## Table of formation energy and volume per atom: crystals that contain phosphorus

The following table holds 8 crystals that contain phosphorus together with their formation energy and volume per atom, all calculated by me with PBE in VASP.

| crystal | structure | formation energy (eV/atom) | volume per atom (Å³) |
|---|---|---|---|
| SrCa2BiP | P4/mmm | -0.92 | 32.6 |
| Al2Ga4Sb3P3 | P-4m2 | -0.25 | 25.2 |
| Ga5Sb2AsP2 | P1 | -0.27 | 24.7 |
| Cu3SbP2Cl2 | Fmm2 | -0.10 | 20.8 |
| YAl3P3N | Cm | -0.88 | 19.8 |
| Li5PCl2 | P2/m | -1.23 | 18.4 |
| Co8Ni4As4P | I4/m | -0.24 | 11.7 |
| Fe3NiP4 | Pm | -0.59 | 11.5 |

Sorting the crystals by formation energy does not bring their volume per atom into any recognisable order. In this table SrCa2BiP has the largest volume per atom, 32.6 Å³, and Fe3NiP4 the smallest, 11.5 Å³.

The densities here are probably slightly too low, since PBE usually gives volumes slightly larger than measured.